The table lists formation energy and density for 13 crystals of three elements, calculated with LDA in SIESTA 5.4.2. The mass column is derived from the formula alone.

| crystal | structure | mean atomic mass (u) | formation energy (eV/atom) | density (g/cm³) |
|---|---|---|---|---|
| InTlSb2 | P4/mmm | 140.68 | 0.071 | 8.53 |
| GaAuTe2 | P-6m2 | 130.47 | 0.247 | 7.08 |
| Sn2AsF | Pmn2_1 | 82.83 | −0.869 | 5.74 |
| TaSbS4 | Cm | 71.83 | −0.675 | 5.79 |
| TaNb3N4 | P-6m2 | 64.46 | −1.757 | 10.36 |
| TaCu3S4 | P-43m | 62.48 | −0.647 | 5.35 |
| Zr2SeS3 | P3m1 | 59.60 | −1.713 | 4.56 |
| MoSnS4 | Cm | 57.15 | −0.588 | 4.98 |
| Ti3TaSi8 | C222 | 45.77 | −0.665 | 5.57 |
| Sc4InN5 | Immm | 36.47 | −2.080 | 5.39 |
| YScO3 | R-3c | 36.37 | −3.944 | 5.07 |
| NaYO2 | P6_3/mmc | 35.97 | −2.998 | 3.66 |
| YAl5N6 | P-3m1 | 25.65 | −1.744 | 4.68 |

The table shows a tendency for density to follow mean atomic mass. Crystals with a higher mean atomic mass mostly have a higher density. An exception: Zr2SeS3 has a higher mean atomic mass than Sc4InN5 (59.60 u, 36.47 u), while its density of 4.56 g/cm³ is lower than the 5.39 g/cm³ of Sc4InN5. Density is mean atomic mass divided by volume per atom. The atoms of Zr2SeS3 are heavier than those of Sc4InN5, but they also occupy more space, 21.7 Å³ against 11.2 Å³. The larger volume per atom makes Zr2SeS3 the less dense of the two. Comparing GaAuTe2 with TaNb3N4 gives a further exception. With 130.47 u, the mean atomic mass of GaAuTe2 is higher than the 64.46 u of TaNb3N4, but the density of GaAuTe2 is lower: 7.08 g/cm³ versus 10.36 g/cm³. Why GaAuTe2 is less dense than TaNb3N4 even with heavier atoms: each atom of GaAuTe2 has 30.6 Å³, each atom of TaNb3N4 only 10.3 Å³. As density is mean atomic mass over volume per atom, that accounts for it.